This table holds calculated values of density of states near the Fermi level and Fermi velocity for 17 crystals of space group R-3m. The calculations used r2SCAN and were run in VASP 6.6.1. Before these calculations, all structures were relaxed with a different method, PBE. Unlike the other columns, the mean atomic mass comes from the formula and not from the calculations.

```json
[
  {"crystal": "Cd2AsBr", "DOS within 0.2 eV of the Fermi level (states/eV per atom)": 0.187, "mean Fermi velocity (×10⁵ m/s)": 5.3, "mean atomic mass (u)": 95},
  {"crystal": "Hf2CN", "DOS within 0.2 eV of the Fermi level (states/eV per atom)": 0.216, "mean Fermi velocity (×10⁵ m/s)": 9.3, "mean atomic mass (u)": 96},
  {"crystal": "AlNi", "DOS within 0.2 eV of the Fermi level (states/eV per atom)": 0.386, "mean Fermi velocity (×10⁵ m/s)": 6.6, "mean atomic mass (u)": 43},
  {"crystal": "NbWC2", "DOS within 0.2 eV of the Fermi level (states/eV per atom)": 0.405, "mean Fermi velocity (×10⁵ m/s)": 7.2, "mean atomic mass (u)": 75},
  {"crystal": "MgFeO2", "DOS within 0.2 eV of the Fermi level (states/eV per atom)": 0.436, "mean Fermi velocity (×10⁵ m/s)": 2.0, "mean atomic mass (u)": 28},
  {"crystal": "W3Mo", "DOS within 0.2 eV of the Fermi level (states/eV per atom)": 0.438, "mean Fermi velocity (×10⁵ m/s)": 8.1, "mean atomic mass (u)": 162},
  {"crystal": "AlPb", "DOS within 0.2 eV of the Fermi level (states/eV per atom)": 0.460, "mean Fermi velocity (×10⁵ m/s)": 13.0, "mean atomic mass (u)": 117},
  {"crystal": "HgSbS2", "DOS within 0.2 eV of the Fermi level (states/eV per atom)": 0.475, "mean Fermi velocity (×10⁵ m/s)": 6.4, "mean atomic mass (u)": 97},
  {"crystal": "HgSbO2", "DOS within 0.2 eV of the Fermi level (states/eV per atom)": 0.525, "mean Fermi velocity (×10⁵ m/s)": 2.7, "mean atomic mass (u)": 89},
  {"crystal": "Cu3Ru", "DOS within 0.2 eV of the Fermi level (states/eV per atom)": 0.707, "mean Fermi velocity (×10⁵ m/s)": 4.6, "mean atomic mass (u)": 73},
  {"crystal": "Co3Cu", "DOS within 0.2 eV of the Fermi level (states/eV per atom)": 0.713, "mean Fermi velocity (×10⁵ m/s)": 4.0, "mean atomic mass (u)": 60},
  {"crystal": "WMo", "DOS within 0.2 eV of the Fermi level (states/eV per atom)": 0.726, "mean Fermi velocity (×10⁵ m/s)": 6.8, "mean atomic mass (u)": 140},
  {"crystal": "RuMoN2", "DOS within 0.2 eV of the Fermi level (states/eV per atom)": 0.728, "mean Fermi velocity (×10⁵ m/s)": 4.5, "mean atomic mass (u)": 56},
  {"crystal": "ReMo", "DOS within 0.2 eV of the Fermi level (states/eV per atom)": 0.838, "mean Fermi velocity (×10⁵ m/s)": 6.6, "mean atomic mass (u)": 141},
  {"crystal": "Co3Rh", "DOS within 0.2 eV of the Fermi level (states/eV per atom)": 0.945, "mean Fermi velocity (×10⁵ m/s)": 3.7, "mean atomic mass (u)": 70},
  {"crystal": "Ru2N", "DOS within 0.2 eV of the Fermi level (states/eV per atom)": 1.063, "mean Fermi velocity (×10⁵ m/s)": 4.3, "mean atomic mass (u)": 72},
  {"crystal": "YSc", "DOS within 0.2 eV of the Fermi level (states/eV per atom)": 1.678, "mean Fermi velocity (×10⁵ m/s)": 2.8, "mean atomic mass (u)": 67}
]
```

Crystals with a higher Fermi velocity mostly have a higher mean atomic mass as well. AlNi and HgSbO2 go against this tendency. AlNi has the higher Fermi velocity (6.6 ×10⁵ m/s against 2.7 ×10⁵ m/s), yet its mean atomic mass, 43 u, is lower than that of HgSbO2, 89 u.

A further exception is Hf2CN: its Fermi velocity of 9.3 ×10⁵ m/s is higher than the 6.6 ×10⁵ m/s of ReMo, yet its mean atomic mass (96 u) is lower than that of ReMo (141 u). AlPb reaches the highest Fermi velocity in the table (13.0 ×10⁵ m/s), while MgFeO2 has the lowest (2.0 ×10⁵ m/s).